The table lists the formation energy, density and volume per atom of 14 crystals that contain tellurium, calculated with PBEsol in Quantum ESPRESSO. The mean atomic mass comes from the formula alone, not from the calculations.

```
crystal             formation energy (eV/atom)  density (g/cm³)  mean atomic mass (u)  volume per atom (Å³)
SrHgTe2 (R-3m)                           -0.74             7.05                 135.9                  32.0
CaHfTe3 (Pnma)                           -1.07             6.74                 120.3                  29.7
ZnCd2HgTe4 (P-4m2)                       -0.30             6.34                 125.1                  32.8
GaAgTe2 (I-42d)                          -0.21             6.00                 108.2                  29.9
AgInTe2 (P3m1)                           -0.15             5.95                 119.5                  33.4
ZnIn2Te4 (I-4)                           -0.32             5.87                 115.1                  32.6
CdTe (zinc blende)                       -0.37             5.80                 120.0                  34.4
Cd4Te3S (Cm)                             -0.40             5.65                 108.1                  31.8
MgZnTe2 (P3m1)                           -0.58             4.69                  86.2                  30.6
MgMnTeSe (Pmm2)                          -0.52             4.18                  71.5                  28.4
CsNa2CuTe2 (P4mm)                        -0.38             3.90                  82.9                  35.3
Mg4TeSe2S (Pm)                           -1.15             3.22                  51.9                  26.7
Na2TeH2O (Pm)                            -0.85             3.02                  31.9                  17.6
K4Li4TeS3 (I4mm)                         -1.19             2.45                  34.0                  23.0
```

A higher formation energy generally goes with a larger volume per atom. An exception: GaAgTe2, with a higher formation energy than CsNa2CuTe2 (-0.21 eV/atom against -0.38 eV/atom), has a volume per atom of 29.9 Å³, which is smaller than the 35.3 Å³ of CsNa2CuTe2. The largest volume per atom belongs to CsNa2CuTe2 (35.3 Å³), the smallest volume per atom to Na2TeH2O (17.6 Å³).